For 8 crystals that contain oxygen, the band gaps given below were obtained from PBEsol calculations performed with SIESTA 5.4.2. All structures used here were relaxed beforehand with LDA. The mean atomic mass was obtained from the formula and not from the calculations.

```
crystal	band gap (eV)	mean atomic mass (u)
TiVO4 (Cmmm)	0.0	27.13
CaTi2PbO6 (P4/mmm)	1.9	43.90
TaNb3O10 (Pm)	2.5	44.26
LaScO3 (Pnma)	4.0	46.37
LaNbO4 (P-4m2)	1.3	49.30
BaCaSn2O6 (P4/mmm)	1.3	51.08
Hf2TiWO8 (Cmmm)	0.0	59.72
SrCaHf4Sn2O12 (I4/mmm)	2.7	63.55
```

A comparison of the mean atomic mass with the band gap reveals no clear trend for the crystals listed. Averaged over the 3 crystals that contain titanium, the band gap is 0.6 eV, and over the others 2.4 eV.